For this exercise we computed the band gaps of 7 crystals that contain gallium with vdW-DF-C09, using SIESTA, and collected the results in the following table. All calculations start from structures that were relaxed with PBEsol in a previous step. The mean atomic mass is included for comparison. It follows from the formula rather than from any calculation.

```
crystal    structure  band gap (eV)  mean atomic mass (u)
Al7GaN8       P4/mmm          2.694                  23.2
GaAlN2         I-42d          2.988                  31.2
AlGa5N6         P31m          2.342                  38.3
Ca2TaGaN4       P4mm          0.651                  48.4
Mn3Ga          Fm-3m          0.000                  58.6
GaIn2As3          Cc          0.000                  87.4
Y2Ga3Sb5        Imm2          0.000                  99.6
```

There is a general tendency in the table for the band gap to decrease as the mean atomic mass increases. Contrary to this tendency, GaAlN2 has a higher mean atomic mass than Al7GaN8 (31.2 u against 23.2 u), while its band gap is larger (2.988 eV against 2.694 eV). Averaged over the 3 crystals that contain aluminium, the band gap comes to 2.675 eV, compared with 0.163 eV for the rest of the table.